Crystals of three elements and their calculated band gap, effective electron mass and effective hole mass

For 8 crystals of three elements, the band gap, effective electron mass and effective hole mass listed in the table are results of calculations carried out with VASP at the v2-sregTM level. The geometries entering these calculations stem from an earlier relaxation with r2SCAN.

```
crystal                band gap (eV)  electron mass (mₑ)  hole mass (mₑ)
Nb2MoO8 (Cmm2)                  1.41               1.484           2.291
TiPdGe (half-Heusler)           0.64               1.096           0.835
V2MoO8 (Cmm2)                   0.92               1.012           1.958
ZrPdGe (half-Heusler)           0.61               0.673           0.514
HfPdGe (half-Heusler)           0.54               0.628           0.440
HfGeO3 (R3m)                    3.67               0.627           1.444
YGaO3 (R3c)                     4.18               0.452           2.330
Zn2TeSe (P3m1)                  0.85               0.126           0.274
```

- On the whole, the band gap and the effective hole mass rise together: where the band gap is larger, the effective hole mass is usually larger too.
- One pair that goes against it is Zn2TeSe and ZrPdGe. Although Zn2TeSe has the larger band gap, 0.85 eV compared with 0.61 eV, its effective hole mass of 0.274 mₑ is smaller than the 0.514 mₑ of ZrPdGe.
- The largest effective hole mass in the set belongs to YGaO3 (2.330 mₑ), and the smallest to Zn2TeSe (0.274 mₑ).
- Those 4 crystals in the table that contain oxygen show a mean effective hole mass of 2.006 mₑ, the rest one of 0.516 mₑ.